## Crystals that contain tellurium and their calculated transverse speed of sound, density, maximum zone-centre phonon frequency without LO shift and Young's modulus

For 12 crystals that contain tellurium we calculated the transverse speed of sound, density, maximum zone-centre phonon frequency without LO shift and Young's modulus with PET-MAD-S 1.6 in UPET 0.3.1, and the table collects the results.

| crystal | structure | transverse speed of sound (km/s) | density (g/cm³) | max. phonon at Γ, no LO shift (cm⁻¹) | Young's modulus (GPa) |
|---|---|---|---|---|---|
| KTlTe | Pnma | 0.903 | 5.4 | 131.5 | 11 |
| LiZnPTe4 | I-4 | 1.553 | 4.6 | 347.7 | 29 |
| Mg4HgTe5 | R3m | 1.593 | 4.6 | 286.4 | 31 |
| Hg4TeSe3 | Pmm2 | 1.248 | 7.8 | 164.7 | 33 |
| CsLaTe2 | R-3m | 1.703 | 5.0 | 122.8 | 36 |
| Mg3Te2Se | Imm2 | 2.023 | 3.6 | 285.8 | 40 |
| Mg3Zn5Te8 | Pmm2 | 1.937 | 4.9 | 277.7 | 48 |
| HgSnTeSe | P4/mmm | 1.663 | 7.8 | 112.6 | 57 |
| Ga3AgAs2Te2 | P-4m2 | 2.094 | 5.6 | 254.9 | 64 |
| Zn7Te5SeS | Cm | 2.197 | 5.5 | 287.5 | 67 |
| Cd5TeSe2S2 | I4mm | 2.007 | 6.5 | 261.6 | 68 |
| B2TeS2 | I4_1md | 3.947 | 4.2 | 751.3 | 150 |

In general, a higher density comes with a lower maximum zone-centre phonon frequency without LO shift in this table, with some exceptions. One pair that breaks the pattern is Cd5TeSe2S2 and CsLaTe2. The density of Cd5TeSe2S2 is 6.5 g/cm³ and that of CsLaTe2 is 5.0 g/cm³, yet the maximum zone-centre phonon frequency without LO shift of Cd5TeSe2S2, 261.6 cm⁻¹, is higher than the 122.8 cm⁻¹ of CsLaTe2. Averaged over the 3 crystals that contain mercury, the density is 6.7 g/cm³. Over the remaining crystals it is 5.0 g/cm³.